Comparing density and mean nearest-neighbour distance among crystals that contain sulfur

For 11 crystals that contain sulfur, we collect here the density and mean nearest-neighbour distance as calculated with SCAN+rVV10 using VASP 6.6.1.

```
crystal,structure,density (g/cm³),mean nearest-neighbour distance (Å)
Na2CuPS4,I-4,2.75,2.2841
MgSn2S3,Immm,4.44,2.6991
AlAgS2,P3m1,4.58,2.3999
MgCd2S3,Immm,4.96,2.6516
Ge2SeS,R-3m,5.15,2.7252
CdS,rock salt,5.99,2.7159
HfS2,CdI2 type,6.09,2.5293
ZnHgS2,P-4m2,6.20,2.3850
ZnHg3S4,P-43m,6.95,2.4146
HgS,wurtzite,7.58,2.5460
WS2,R3m,7.64,2.4003
```

The largest mean nearest-neighbour distance in the table belongs to Ge2SeS (2.7252 Å), and the smallest to Na2CuPS4 (2.2841 Å). The density does not follow the mean nearest-neighbour distance in any clear way across this set. The mean nearest-neighbour distance of AlAgS2, 2.3999 Å, is close to that of ZnHg3S4, 2.4146 Å. Their density values, however, are clearly apart (4.58 g/cm³ for AlAgS2 and 6.95 g/cm³ for ZnHg3S4).